### Crystals of three elements, mean nearest-neighbour distance and density

Here are calculated mean nearest-neighbour distance and density for 13 crystals of three elements. The calculations were done with PET-MAD-S 1.6 in UPET 0.3.1. The mean atomic mass column comes from the chemical formula alone.

```
crystal   structure  mean nearest-neighbour distance (Å)  density (g/cm³)  mean atomic mass (u)
CaCO3          R-3c                                 1.50              2.7                 20.02
W3MoO12          P4                                 1.81              6.4                 52.47
Li3TaO4      Pmn2_1                                 1.89              4.9                 33.22
HfSi4C5          Cm                                 1.90              5.2                 35.09
VW2N3          Amm2                                 2.13             13.2                 76.77
MgSiP2       Pna2_1                                 2.32              2.3                 28.58
Na3ClF2        C2/c                                 2.32              2.5                 23.74
LaFe2Si2     I4/mmm                                 2.44              6.2                 61.35
Ta2GeSn       P-6m2                                 2.60              8.4                138.31
Mg3Se2S       P-3m1                                 2.68              3.7                 43.82
CsGaTe2        C2/c                                 2.94              4.8                114.46
Na2HgSn       F-43m                                 3.13              6.4                 91.32
K2Na3I5      I4/mmm                                 3.22              3.4                 78.17
```

Crystals with a higher mean atomic mass mostly have a larger mean nearest-neighbour distance as well, though not in every case. One case against the trend: for W3MoO12 the mean atomic mass is 52.47 u and the mean nearest-neighbour distance is 1.81 Å, for Na3ClF2 the mean atomic mass is 23.74 u and the mean nearest-neighbour distance is 2.32 Å. The higher mean atomic mass here comes with the smaller mean nearest-neighbour distance.